## Table of volume per atom, density and maximum atomic spin moment for crystals that contain lithium

This exercise uses 9 crystals that contain lithium. Their volume per atom, density and maximum atomic spin moment come from calculations with PBEsol in Quantum ESPRESSO 7.5.

| crystal | volume per atom (Å³) | density (g/cm³) | max. spin moment of an atom (μB) |
|---|---|---|---|
| Li2CoCl4 (Cmmm) | 18.0 | 2.83 | 2.5 |
| Li2MnF6 (P4_2/mnm) | 10.2 | 3.30 | 2.4 |
| Li2MnF6 (P-31m) | 9.7 | 3.46 | 2.4 |
| Li2MnO2 (P-3m1) | 9.1 | 3.68 | 4.1 |
| LiTiV2O6 (Cm) | 10.3 | 4.08 | 1.1 |
| LiMn4O8 (R-3m) | 10.6 | 4.28 | 2.3 |
| LiCu2F4 (spinel) | 11.2 | 4.44 | 0.4 |
| LiMn2O4 (spinel) | 9.3 | 4.60 | 2.1 |
| Sr3LiIrO6 (R-3c) | 13.3 | 6.34 | 0.8 |

Li2MnO2 has the largest maximum atomic spin moment in the table, 4.1 μB. The smallest maximum atomic spin moment belongs to LiCu2F4, with 0.4 μB. As a rule, the density is lower in the crystals whose maximum atomic spin moment is larger. The rule is not strict. Li2MnO2 has a larger maximum atomic spin moment than Li2MnF6 (P4_2/mnm) (4.1 μB against 2.4 μB). Yet its density is higher: 3.68 g/cm³ against 3.30 g/cm³.